The table lists the volume per atom and band gap of 17 crystals that contain oxygen, calculated with PBEsol in the unnamed code.

```json
[
  {"crystal": "TiGeO4", "structure": "I4_1/a", "volume per atom (Å³)": 9.39, "band gap (eV)": 2.69},
  {"crystal": "LiInO2", "structure": "R-3m", "volume per atom (Å³)": 10.87, "band gap (eV)": 2.35},
  {"crystal": "TaVO4", "structure": "Pmn2_1", "volume per atom (Å³)": 10.93, "band gap (eV)": 0.00},
  {"crystal": "Sr2LiReO6", "structure": "P4/mmm", "volume per atom (Å³)": 11.99, "band gap (eV)": 0.21},
  {"crystal": "ScZn2SbO6", "structure": "Fm-3m", "volume per atom (Å³)": 12.23, "band gap (eV)": 0.00},
  {"crystal": "Sr2NbRuO6", "structure": "I4/m", "volume per atom (Å³)": 12.34, "band gap (eV)": 0.00},
  {"crystal": "CrAg2O4", "structure": "Cmcm", "volume per atom (Å³)": 13.44, "band gap (eV)": 0.94},
  {"crystal": "Sr3ZrOsO7", "structure": "I4mm", "volume per atom (Å³)": 13.80, "band gap (eV)": 0.00},
  {"crystal": "Hf2SnPb3O9", "structure": "P4/mmm", "volume per atom (Å³)": 13.82, "band gap (eV)": 2.41},
  {"crystal": "TaSbO4", "structure": "I-4m2", "volume per atom (Å³)": 14.94, "band gap (eV)": 0.60},
  {"crystal": "In2Ag3BiO6", "structure": "C2/m", "volume per atom (Å³)": 15.69, "band gap (eV)": 1.83},
  {"crystal": "LaOF", "structure": "P4/nmm", "volume per atom (Å³)": 15.72, "band gap (eV)": 4.61},
  {"crystal": "Sr2Ti2As2OF2", "structure": "I4/mmm", "volume per atom (Å³)": 17.23, "band gap (eV)": 0.00},
  {"crystal": "Sn2PbO4", "structure": "P4_2/mbc", "volume per atom (Å³)": 17.72, "band gap (eV)": 0.25},
  {"crystal": "K4IrO4", "structure": "I4/m", "volume per atom (Å³)": 18.06, "band gap (eV)": 0.29},
  {"crystal": "RbO", "structure": "Immm", "volume per atom (Å³)": 21.60, "band gap (eV)": 1.82},
  {"crystal": "Ba4P2O", "structure": "Cmce", "volume per atom (Å³)": 30.59, "band gap (eV)": 0.91}
]
```

A clear trend of the volume per atom with the band gap is not found for these crystals.